Below are calculated values of the Fermi velocity and density of states near the Fermi level for 17 crystals of space group R-3m. The method is LDA, and the program is FLEUR MaX-R8.1. The structures used here come from an earlier relaxation with PBEsol. Unlike the other columns, the mean atomic mass comes from the formula alone.

```
crystal,mean Fermi velocity (×10⁵ m/s),mean atomic mass (u),DOS within 0.2 eV of the Fermi level (states/eV per atom)
CdAu,11.92,154.69,0.307
InAgSe2,4.94,95.16,0.377
Ag,13.19,107.87,0.275
Zr2CO,6.88,52.61,0.297
AuSn,13.37,157.84,0.426
KDyTe2,0.23,114.20,4.254
Al2SbP,8.70,51.67,0.370
HfTa,5.03,179.72,1.394
TiCo,3.79,53.40,1.015
ZrTa,5.09,136.09,1.392
AlCoCu2,3.23,53.25,0.768
AlNiCu2,4.42,53.19,0.601
Fe2PI,2.04,67.39,1.054
MgAg,11.64,66.09,0.303
PdGeO2,2.51,52.76,0.622
TiTa,4.18,114.41,1.534
CaCd,4.99,76.24,0.861
```

The density of states near the Fermi level of KDyTe2 is 4.254 states/eV per atom, the highest in the table. The density of states near the Fermi level of Ag is 0.275 states/eV per atom, the lowest. In most cases, a higher density of states near the Fermi level goes with a lower Fermi velocity.

The tendency fails for HfTa and PdGeO2. Of the two, HfTa has the higher density of states near the Fermi level, with 1.394 states/eV per atom against 0.622 states/eV per atom. But the Fermi velocity of HfTa is higher: 5.03 ×10⁵ m/s against 2.51 ×10⁵ m/s. Along TiTa 1.534 states/eV per atom, ZrTa 1.392 states/eV per atom, HfTa 1.394 states/eV per atom, one element is replaced by the next one down its group. The density of states near the Fermi level follows no steady direction.